The table below lists the Fermi velocity, longitudinal speed of sound and Debye temperature of 9 crystals of the CsCl type, which we calculate with PBEsol in GPAW.

| crystal | mean Fermi velocity (×10⁵ m/s) | longitudinal speed of sound (km/s) | elastic Debye temperature (K) |
|---|---|---|---|
| MnFe | 3.2 | 7.0 | 555 |
| AlPd | 9.9 | 5.6 | 370 |
| ZrZn | 3.3 | 5.0 | 334 |
| ZrV | 3.5 | 4.7 | 272 |
| InNi | 7.3 | 4.6 | 294 |
| ScCd | 3.3 | 4.5 | 293 |
| HfV | 3.3 | 3.6 | 203 |
| PtSn | 7.4 | 3.3 | 83 |
| LaAu | 5.8 | 3.0 | 148 |

As a rule, where the longitudinal speed of sound is higher, the Debye temperature is higher too. Compare ZrV with InNi: ZrV has the higher longitudinal speed of sound, 4.7 km/s against 4.6 km/s, while its Debye temperature of 272 K is lower than the 294 K of InNi. Of all crystals in the table, MnFe has the highest Debye temperature (555 K) and PtSn the lowest (83 K).